## Volume per atom and density across crystals of space group P6_3/mmc

This table brings together 10 crystals of space group P6_3/mmc and reports their volume per atom and density, which we compute with SevenNet-l3i5 in SevenNet. We derive the mean atomic mass from the formula rather than from the calculations.

```
crystal  mean atomic mass (u)  volume per atom (Å³)  density (g/cm³)
BaTiTe3                 113.6                31.364              6.0
Na3Sb                    47.7                29.910              2.6
GdCuPb                  142.7                23.396             10.1
EuCuP                    82.2                19.632              6.9
LiBiO2                   62.0                17.514              5.9
LaGaO3                   51.3                14.423              5.9
Nb2PC                    57.2                13.813              6.9
Nb4InC3                  65.3                13.596              8.0
AlBiO3                   56.8                13.134              7.2
Ti3AlC2                  32.4                12.803              4.2
```

As a rule, the crystals with the higher density also show the higher mean atomic mass. Compare AlBiO3 with BaTiTe3: the density of AlBiO3, 7.2 g/cm³, exceeds that of BaTiTe3, 6.0 g/cm³, yet the mean atomic mass of AlBiO3, 56.8 u, is lower than the 113.6 u of BaTiTe3. Although its atoms are heavier, BaTiTe3 is less dense than AlBiO3. The reason is the volume per atom, which is 31.364 Å³ for BaTiTe3 and 13.134 Å³ for AlBiO3. BaTiTe3 and LaGaO3 have nearly the same density, 6.0 g/cm³ and 5.9 g/cm³, but their mean atomic mass differs clearly: 113.6 u against 51.3 u.